**The effective electron mass, formation energy, lattice parameter c and mean nearest-neighbour distance of crystals of space group P31m**

For 6 crystals of space group P31m, the effective electron mass, formation energy, lattice parameter c and mean nearest-neighbour distance were calculated with PBEsol using ABINIT, and the results are gathered in the following table.

| crystal | electron mass (mₑ) | formation energy (eV/atom) | c (Å) | mean nearest-neighbour distance (Å) |
|---|---|---|---|---|
| Ga6AsN5 | 0.126 | -0.431 | 5.3965 | 1.9920 |
| Al2InB3N6 | 0.592 | -0.690 | 4.8283 | 1.6630 |
| AlIn2B3N6 | 0.308 | -0.317 | 5.0129 | 1.6833 |
| Mg3Zn3TeSe5 | 0.124 | -0.874 | 6.7846 | 2.4915 |
| Al6AsN5 | 0.262 | -1.184 | 5.1989 | 1.9390 |
| Mg3Zn3Te5Se | 0.109 | -0.617 | 7.2263 | 2.6121 |

The crystal that comes first when ranked by effective electron mass comes last when ranked by lattice parameter c, and the reversal holds for every crystal in the table. A close match in effective electron mass does not guarantee a similar lattice parameter c: Ga6AsN5 and Mg3Zn3TeSe5, with 0.126 mₑ and 0.124 mₑ, have a lattice parameter c of 5.3965 Å and 6.7846 Å respectively. The mean effective electron mass is 0.387 mₑ among the 3 crystals that contain aluminium and 0.120 mₑ among those that do not.

Whether all of these crystals can be prepared is not something these calculations reveal, and several of them exist so far only on paper.